Computed maximum atomic spin moments for a set of crystals of three elements

For 17 crystals of three elements, the maximum atomic spin moments were calculated with PBE. The program used was CP2K. The table below shows the results. All structures had first been relaxed with PBEsol. The properties were then calculated with another method. The mean atomic mass follows from the chemical formula alone, so it is not a calculated result.

| crystal | structure | mean atomic mass (u) | max. spin moment of an atom (μB) |
|---|---|---|---|
| MnWO4 | P2/c | 50.5 | 4.857 |
| Rb2MnTe2 | Ibam | 96.2 | 4.821 |
| Fe2PO5 | I4_1/amd | 27.8 | 3.902 |
| MnCdBi2 | P4/nmm | 146.3 | 3.862 |
| Zn5CoO6 | P3m1 | 40.2 | 2.645 |
| CdCoO2 | P-4m2 | 50.8 | 2.518 |
| Fe6SnBi | P-6m2 | 82.8 | 2.515 |
| Fe2SbAs | Amm2 | 77.1 | 1.569 |
| CdNi3O4 | C2/m | 44.1 | 1.549 |
| MnTeS | Pca2_1 | 71.5 | 1.459 |
| Hf3VO8 | Cmmm | 59.5 | 1.229 |
| CeNi2As2 | I4/mmm | 81.5 | 1.017 |
| TiVO4 | P2_1/m | 27.1 | 1.011 |
| Al4CoNi3 | Im-3m | 42.9 | 0.781 |
| Ta4CoNi | P4/mmm | 140.2 | 0.740 |
| Ti4Al6Co7 | Im-3m | 45.1 | 0.609 |
| TiNbO4 | P-4m2 | 34.1 | 0.000 |

Knowing the mean atomic mass of a crystal in this table does not tell us much about its maximum atomic spin moment.